## Calculated maximum gap near the Fermi level and maximum shift of a host atom of arsenic vacancies

Listed in the table are the maximum gap near the Fermi level and maximum shift of a host atom of 9 arsenic vacancies, computed with PBE using the VASP code.

```
crystal    crystal structure                                                defect  max. gap near the Fermi level (eV)  max. shift of a host atom (Å)
AlGa4As4P                R3m            As vacancy (site 3 of 4), cell of 29 atoms                               0.235                           0.44
Al6As5P                   Cm            As vacancy (site 1 of 5), cell of 23 atoms                               0.265                           0.44
GaInAs2                  R3m  As vacancy (next to 1 Ga and 3 In), cell of 27 atoms                               0.283                           0.49
GaInSbAs                 R3m                          As vacancy, cell of 27 atoms                               0.346                           0.47
AlIn4As5                  Cm            As vacancy (site 3 of 5), cell of 29 atoms                               0.360                           0.51
GaIn3As3P                 Pm            As vacancy (site 2 of 3), cell of 31 atoms                               0.607                           0.66
Ga5As3P2               I-4m2            As vacancy (site 1 of 2), cell of 29 atoms                               0.666                           0.68
KMgAs                 P4/nmm                          As vacancy, cell of 23 atoms                               0.683                           0.07
Al5AsP4                  I-4                          As vacancy, cell of 39 atoms                               1.380                           0.25
```

The As vacancy in Ga5As3P2 stands out with the largest maximum shift of a host atom in the table (0.68 Å), while the smallest maximum shift of a host atom belongs to the As vacancy in KMgAs (0.07 Å). We looked for a connection between maximum shift of a host atom and maximum gap near the Fermi level in these data but found none that is clear. It helps to split the table in two. Of the crystals, 5 contain gallium, and their mean maximum shift of a host atom is 0.55 Å, whereas the other crystals have a mean of 0.32 Å.